### Point defects in crystals that contain oxygen, with calculated maximum gap near the Fermi level, change in volume per atom and distance to the site's neighbours

For 12 point defects in crystals that contain oxygen, the maximum gap near the Fermi level, change in volume per atom and distance to the site's neighbours were calculated with r2SCAN, using VASP. The results are given in the following table.

| crystal | crystal structure | defect | max. gap near the Fermi level (eV) | change in volume (%) | mean distance to neighbours (Å) |
|---|---|---|---|---|---|
| In2O3 | R-3c | Bi-doped, cell of 40 atoms | 1.3 | 1.652 | 2.337 |
| MgZn2O3 | P3m1 | Y-doped, cell of 36 atoms | 1.4 | 3.275 | 2.164 |
| FeBO3 | R-3c | Mn-doped, cell of 40 atoms | 0.9 | −0.271 | 1.992 |
| WO3 | P6/mmm | 16.7% Pt | 0.7 | −0.144 | 1.923 |
| GeO2 | Pbcn | N-doped, cell of 24 atoms | 2.2 | 0.920 | 1.919 |
| AlCuO2 | R-3m | Ge-doped, cell of 28 atoms | 1.6 | 2.262 | 1.915 |
| Sr3AlO4F | I4/mcm | Ge-doped, cell of 36 atoms | 3.6 | 1.739 | 1.908 |
| Zn2Sn3O8 | P6_3mc | Al-doped, cell of 26 atoms | 1.8 | 0.631 | 1.853 |
| GdVO4 | I4_1/amd | 25% W | 3.1 | 2.002 | 1.804 |
| ZnO | wurtzite | 5.56% Al | 1.3 | −0.049 | 1.793 |
| BPO4 | I-4 | As-doped, cell of 30 atoms | 6.4 | 1.885 | 1.688 |
| YPO4 | I4_1/amd | As-doped, cell of 36 atoms | 5.4 | 1.815 | 1.683 |

A larger distance to the site's neighbours mostly goes together with a smaller maximum gap near the Fermi level in this table. Compared with ZnO with 5.56% Al, N-doped GeO2 has a larger distance to the site's neighbours, 1.919 Å against 1.793 Å. Its maximum gap near the Fermi level, however, is larger: 2.2 eV against 1.3 eV.

Bi-doped In2O3 and WO3 with 16.7% Pt form a further pair that does not follow the tendency. For Bi-doped In2O3 the distance to the site's neighbours is 2.337 Å and for WO3 with 16.7% Pt it is 1.923 Å, so the distance to the site's neighbours of Bi-doped In2O3 is larger. The maximum gap near the Fermi level of Bi-doped In2O3, 1.3 eV, is still larger than that of WO3 with 16.7% Pt, 0.7 eV. Of all entries, Bi-doped In2O3 has the largest distance to the site's neighbours (2.337 Å) and As-doped YPO4 the smallest (1.683 Å).